## Results for crystals that contain lead, density and mean nearest-neighbour distance

With PBE in VASP 6.6.1, the density and mean nearest-neighbour distance were calculated for 12 crystals that contain lead. The results are listed in the table. Unlike the other columns, the mean atomic mass is taken from the formula. No calculation is needed for it.

```
crystal	structure	density (g/cm³)	mean atomic mass (u)	mean nearest-neighbour distance (Å)
WPb2	P6_222	14.5	199.41	2.9947
BaRu2PbO6	I-42m	8.3	64.27	2.1479
HfPbO3	I4/m	8.2	86.74	2.0296
Ba2RuPbO6	P4/mmm	7.3	67.89	2.2242
Cu6PbO5	I4mm	7.3	55.71	2.0477
SnPb3Te3S	P4/mmm	7.2	144.40	3.1031
Sr2SnPbO6	P4/mmm	6.7	59.71	2.2440
SrTi2PbO6	I-42m	6.5	48.65	2.1241
NbPb2SbO6	Amm2	6.3	72.51	2.0069
Zn3Pb5SeS7	P3m1	5.5	95.97	2.5917
Si2Ge3Pb	P3m1	5.3	80.21	2.4769
Cs8BaPbBr12	R-3	3.8	107.58	3.3498
```

Of all entries, the mean nearest-neighbour distance of Cs8BaPbBr12 is largest (3.3498 Å). That of NbPb2SbO6 is smallest (2.0069 Å). A tendency is seen between mean atomic mass and mean nearest-neighbour distance. Where the mean atomic mass is higher, the mean nearest-neighbour distance is mostly larger too. HfPbO3 is an exception. Its mean atomic mass is higher than that of Sr2SnPbO6 (86.74 u against 59.71 u). Yet its mean nearest-neighbour distance, 2.0296 Å, is smaller than that of Sr2SnPbO6, 2.2440 Å.

These results do not establish that all of the crystals can be made. Some exist only on paper.